We collect here the work function and density of states near the Fermi level of 6 films with (010) faces. Each value was computed with PBE using VASP. Before these calculations, all structures had been relaxed with PBEsol.

| crystal | crystal structure | film | work function (eV) | DOS within 0.2 eV of the Fermi level (states/eV per atom) |
|---|---|---|---|---|
| AlCo2Ir(010) | Immm | 8.2 Å | 4.8 | 1.064 |
| YNi(010) | Pnma | 8.2 Å | 3.4 | 0.754 |
| Ti2NiPtSi2(010) | P2_1/m | 5.6 Å | 4.5 | 1.004 |
| NiPdSi2(010) | Pmc2_1 | 11.7 Å | 4.3 | 0.457 |
| Hf4ZnSn(010) | C2/m | 7.3 Å | 3.7 | 0.903 |
| ZrSi(010) | Cmcm | 14.8 Å | 3.2 | 0.714 |

Of the crystals listed, AlCo2Ir(010) has the highest density of states near the Fermi level, at 1.064 states/eV per atom. The lowest density of states near the Fermi level belongs to NiPdSi2(010), at 0.457 states/eV per atom. In most cases, a higher density of states near the Fermi level goes with a larger work function. The trend does not hold for YNi(010) relative to NiPdSi2(010). The density of states near the Fermi level is higher for YNi(010) (0.754 states/eV per atom) than for NiPdSi2(010) (0.457 states/eV per atom). The work function of YNi(010) (3.4 eV) is nonetheless smaller than that of NiPdSi2(010) (4.3 eV).